### Crystals that contain arsenic, calculated band gap, formation energy and volume per atom

The band gap, formation energy and volume per atom of 20 crystals that contain arsenic were calculated with r2SCAN in VASP and are listed below.

```
crystal             band gap (eV)  formation energy (eV/atom)  volume per atom (Å³)
Al2InBi2As (Cm)             0.000                     -0.1636                  30.6
Rb3Ag3As2 (R-3m)            1.633                     -0.4400                  30.1
In3AsP2 (Cc)                0.705                     -0.3760                  26.6
In3SbAs2 (P2/m)             0.000                     -0.0953                  24.8
Ga2InAs3 (I-4m2)            0.467                     -0.4145                  24.6
Al2Ga2SbAs3 (Pmm2)          0.754                     -0.4415                  24.3
Ga3SbAs2P2 (Cm)             0.000                     -0.1795                  22.8
Al6As5P (Cm)                1.776                     -0.6474                  22.4
ZnAl4As4S (R3m)             1.821                     -0.6973                  22.3
SrMnAuAs2 (I-4m2)           0.000                     -0.7211                  22.1
Al3As2P (Cmc2_1)            2.171                     -0.6633                  22.0
In4B2As3P3 (Cm)             0.255                     -0.1318                  21.5
ZnSiAsP (P-4)               1.479                     -0.3337                  20.1
Al3SbAs2 (P2/m)             0.000                     -0.1221                  20.0
RbAsO2 (Pbcm)               4.274                     -1.6773                  19.9
Al3BAs2P2 (Pm)              0.963                     -0.4320                  19.2
Al4SbAsN2 (P-42m)           0.000                     -0.5719                  16.6
Ga5SbAs2N4 (P3m1)           0.000                     -0.2307                  15.4
InBAsN (R3m)                0.000                     -0.1033                  13.7
B6AsN5 (Cm)                 0.776                     -0.6375                   7.1
```

In most cases, the crystal with the higher formation energy has the smaller band gap. Counterexample: ZnSiAsP and SrMnAuAs2. Formation energy: -0.3337 eV/atom and -0.7211 eV/atom. Band gap: 1.479 eV and 0.000 eV. So ZnSiAsP has the higher formation energy and yet the larger band gap. Of the crystals, 6 contain antimony. Their mean band gap is 0.126 eV, against 1.166 eV for the others.